Crystals of three elements: density of states near the Fermi level and maximum atomic spin moment

The table lists the density of states near the Fermi level and maximum atomic spin moment of 7 crystals of three elements, calculated with r2SCAN in VASP. These calculations started from structures that had already been relaxed with PBEsol.

| crystal | structure | DOS within 0.2 eV of the Fermi level (states/eV per atom) | max. spin moment of an atom (μB) |
|---|---|---|---|
| AlCoRh | Pmmm | 0.6 | 2.2 |
| Co6WMo | P-6m2 | 0.7 | 0.7 |
| GaFe6Sn | P4/mmm | 0.4 | 2.6 |
| GdScIr4 | F-43m | 0.6 | 6.8 |
| MnNi2Ge | Heusler | 0.5 | 3.7 |
| CeCdPd | P-62m | 1.3 | 0.8 |
| ZrFe2Ge2 | I4/mmm | 0.6 | 2.5 |

The highest density of states near the Fermi level was found for CeCdPd, at 1.3 states/eV per atom. The lowest density of states near the Fermi level belonged to GaFe6Sn, at 0.4 states/eV per atom. As a tendency, the maximum atomic spin moment was smaller for crystals with a higher density of states near the Fermi level. Against this tendency, the maximum atomic spin moment of GdScIr4 (6.8 μB) was larger than that of GaFe6Sn (2.6 μB), even though its density of states near the Fermi level was higher (0.6 states/eV per atom against 0.4 states/eV per atom).